For 11 crystals of space group P-4m2, the effective hole masses were calculated with PBE in GPAW, and the table gathers the results. The atomic positions and cell shapes were taken from PBEsol relaxations done beforehand. No calculation is behind the mean atomic mass. The formula of each crystal determines it.

| crystal | mean atomic mass (u) | hole mass (mₑ) |
|---|---|---|
| LuNbO4 | 55.31 | 1.48 |
| YTaO4 | 55.64 | 1.32 |
| ScNbO4 | 33.64 | 1.27 |
| TiSiC2 | 24.99 | 1.22 |
| ScInN2 | 46.95 | 1.13 |
| ScAlAs2 | 55.45 | 0.86 |
| MgCdO2 | 42.18 | 0.65 |
| Mg2TeS | 52.07 | 0.56 |
| MgZnCd2O4 | 47.31 | 0.35 |
| GaInN2 | 53.14 | 0.14 |
| Rb2Ge2Br3Cl3 | 66.23 | 0.04 |

Of all the crystals listed, LuNbO4 has the largest effective hole mass (1.48 mₑ) and Rb2Ge2Br3Cl3 the smallest effective hole mass (0.04 mₑ). Knowing the effective hole mass of a crystal here says little about its mean atomic mass.